# A comparison of volume per atom and formation energy for crystals of space group P6_3/mmc

The 13 crystals of space group P6_3/mmc in the table below are compared by their volume per atom and formation energy, which were computed with SevenNet at the SevenNet-0 level. While the other values come from the calculations, the mean atomic mass is fixed by the formula of each crystal.

| crystal | mean atomic mass (u) | volume per atom (Å³) | formation energy (eV/atom) |
|---|---|---|---|
| NdAuPb | 183 | 25.85 | -0.5943 |
| Rh3Mo | 101 | 14.48 | -0.3103 |
| TaC | 96 | 13.16 | -0.4371 |
| LaNbGe3 | 90 | 21.04 | -0.6660 |
| Nb2InC | 78 | 16.16 | -0.4566 |
| InNi2 | 77 | 14.04 | -0.0459 |
| Ni2Mo | 71 | 12.13 | -0.1363 |
| LuInO3 | 68 | 14.07 | -2.6148 |
| VMo2N | 64 | 12.47 | -0.1860 |
| LuGaO3 | 59 | 12.12 | -2.8173 |
| Zn3Al | 56 | 15.68 | 0.0165 |
| MoSiN2 | 38 | 9.30 | -0.1363 |
| V2AlC | 35 | 12.07 | -0.5499 |

Crystals with a higher mean atomic mass tend to have a larger volume per atom as well, although this is a general tendency and not a strict rule. Not all crystals fit this pattern, as the case of TaC and Zn3Al shows: the mean atomic mass of TaC is higher (96 u against 56 u), while its volume per atom is smaller (13.16 Å³ against 15.68 Å³). The same kind of deviation also appears for Rh3Mo and LaNbGe3. Although Rh3Mo has the higher mean atomic mass, with 101 u compared to 90 u for LaNbGe3, its volume per atom is smaller, at 14.48 Å³ against 21.04 Å³. The 4 crystals that contain molybdenum have a mean volume per atom of 12.10 Å³, compared with 16.02 Å³ for the rest. At 25.85 Å³, the volume per atom of NdAuPb is the largest in the table, whereas MoSiN2 has the smallest volume per atom, with 9.30 Å³.